## Calculated Poisson's ratio, transverse speed of sound, shear modulus and longitudinal speed of sound of crystals that contain barium

All Poisson's ratio, transverse speed of sound, shear modulus and longitudinal speed of sound values in the following table come from vdW-DF-cx calculations in SIESTA. The table covers 7 crystals that contain barium.

| crystal | Poisson's ratio | transverse speed of sound (km/s) | shear modulus (GPa) | longitudinal speed of sound (km/s) |
|---|---|---|---|---|
| Ba3PbO (Pm-3m) | 0.22 | 2.1 | 28.0 | 3.5 |
| Ba2CuO2F (R-3m) | 0.37 | 1.6 | 12.9 | 3.6 |
| BaAlSiH (P3m1) | 0.19 | 3.2 | 40.8 | 5.2 |
| BaNb2PbO6 (Fm-3m) | 0.33 | 3.1 | 73.7 | 6.1 |
| BaSrHfTiO6 (F-43m) | 0.24 | 4.0 | 112.6 | 6.9 |
| BaSrNb2O6 (Fm-3m) | 0.28 | 3.9 | 97.2 | 7.1 |
| BaCaNb2O6 (Fm-3m) | 0.29 | 4.0 | 91.0 | 7.3 |

As a rule, where the transverse speed of sound is higher, the shear modulus is higher too. Compare BaAlSiH with BaNb2PbO6: with transverse speed of sound values of 3.2 km/s and 3.1 km/s, the transverse speed of sound of BaAlSiH is higher. Its shear modulus, however, is lower, at 40.8 GPa against 73.7 GPa.